# Values of density and mean nearest-neighbour distance for a set of crystals that contain antimony

For 12 crystals that contain antimony, I calculated the density and mean nearest-neighbour distance with PET-OMAD-S in UPET, and the results are in the table below.

| crystal | structure | density (g/cm³) | mean nearest-neighbour distance (Å) |
|---|---|---|---|
| InSb | WC type | 7.5 | 3.29 |
| LuPd2Sb | Heusler | 11.5 | 2.88 |
| GeSb | NiAs type | 6.8 | 2.88 |
| In2BSb3 | P-3m1 | 7.2 | 2.86 |
| TlSbPBr | R3m | 6.6 | 2.85 |
| In2AuSb3 | Imm2 | 6.8 | 2.71 |
| SrZn2SbAs | P3m1 | 5.7 | 2.70 |
| LiSbSe2 | Cm | 5.2 | 2.64 |
| GaIn4Sb3P2 | Imm2 | 5.4 | 2.56 |
| GaBSb2 | R3m | 5.9 | 2.37 |
| B4Sb3As | I-42m | 6.0 | 2.15 |
| Nb2VSbO10 | Pm | 4.7 | 1.86 |

Crystals with a larger mean nearest-neighbour distance mostly have a higher density as well, though not in every case. LiSbSe2 doesn't follow this. Its mean nearest-neighbour distance is larger than that of B4Sb3As (2.64 Å against 2.15 Å), yet its density, 5.2 g/cm³, is lower than the 6.0 g/cm³ of B4Sb3As. Looking at mean nearest-neighbour distance, InSb comes out highest at 3.29 Å and Nb2VSbO10 lowest at 1.86 Å.